Crystals that contain silver: densities of states near the Fermi level

We calculate the densities of states near the Fermi level of 16 crystals that contain silver. We use PBEsol and run the calculations in FLEUR. The table below shows the results. The crystal structures come from an earlier relaxation with r2SCAN. The column of mean atomic mass needs no calculation. The formula determines it.

```
crystal            mean atomic mass (u)  DOS within 0.2 eV of the Fermi level (states/eV per atom)
In2Ag3Sn (P4/mmm)                111.99                                                      0.374
In2CuAg (Pmm2)                   100.26                                                      0.311
Al7Ag (Cmmm)                      37.09                                                      0.329
AgPt (P4/nmm)                    151.48                                                      0.891
SrCuAgGe2 (I-4m2)                 80.86                                                      0.319
AgRe2 (Cmmm)                     160.10                                                      0.885
Ag3SbTe4 (C2/m)                  119.47                                                      0.409
Al3Ni2Ag (P4/mmm)                 51.03                                                      0.317
CuAg2Sb (Pmn2_1)                 100.26                                                      0.254
YAgSn (P6_3mc)                   105.16                                                      0.174
Al4Ni3Ag (P4/mmm)                 48.98                                                      0.327
InAgAuPd (F-43m)                 131.52                                                      0.330
Ag6AuPd (P4/mmm)                 118.83                                                      0.236
YMgAg (P-62m)                     73.69                                                      0.970
InAg (P4mm)                      111.34                                                      0.404
Ag5Au4 (I4/mmm)                  147.47                                                      0.272
```

In this table the mean atomic mass and the density of states near the Fermi level show no clear relation. The density of states near the Fermi level of YMgAg is 0.970 states/eV per atom. This is the highest value here. The lowest value belongs to YAgSn, at 0.174 states/eV per atom.